We report here the distance to the site's neighbours, change in volume per atom and density of states near the Fermi level of 10 point defects in crystals that contain sulfur, each calculated with rev-vdW-DF2 in VASP 6.6.1.

| crystal | crystal structure | defect | mean distance to neighbours (Å) | change in volume (%) | DOS within 0.4 eV of the Fermi level (states/eV per atom) |
|---|---|---|---|---|---|
| TaCrS4 | P-6m2 | Mn-doped, cell of 24 atoms | 2.314 | 0.150 | 0.5 |
| PtSeS | P3m1 | 16.7% Sb | 2.643 | 0.900 | 0.3 |
| Pd2Se3S | Pc | 8.33% As | 2.500 | -7.087 | 0.6 |
| Pt3Se5S | P3m1 | 5% Sb | 2.648 | 0.430 | 0.3 |
| W2Te3S | Pm | 25% Sb | 2.669 | 2.296 | 0.5 |
| NbMo3Se4S4 | Pm | 25% Sb | 2.916 | 3.268 | 0.3 |
| NbS2 | R3m | 25% Sb | 2.676 | 6.777 | 0.5 |
| PdPtS4 | P2/m | Sn-doped, cell of 24 atoms | 2.562 | 5.305 | 0.2 |
| Cd3SeS2 | P-3m1 | 25% Bi | 3.165 | 6.806 | 0.1 |
| NbSnS4 | P3m1 | Al-doped, cell of 24 atoms | 2.453 | 1.117 | 0.2 |

The distance to the site's neighbours ranges from 2.314 Å for Mn-doped TaCrS4 to 3.165 Å for Cd3SeS2 with 25% Bi. There is a clear tendency for the distance to the site's neighbours to be larger in crystals whose change in volume per atom is larger. For Sn-doped PdPtS4 and Pt3Se5S with 5% Sb, the trend does not hold: the change in volume per atom is 5.305 % for Sn-doped PdPtS4 and 0.430 % for Pt3Se5S with 5% Sb, whereas the distance to the site's neighbours is 2.562 Å and 2.648 Å, respectively, so the distance to the site's neighbours of Sn-doped PdPtS4 is smaller. The 5 crystals that contain selenium have a mean distance to the site's neighbours of 2.774 Å, compared with 2.535 Å for the rest.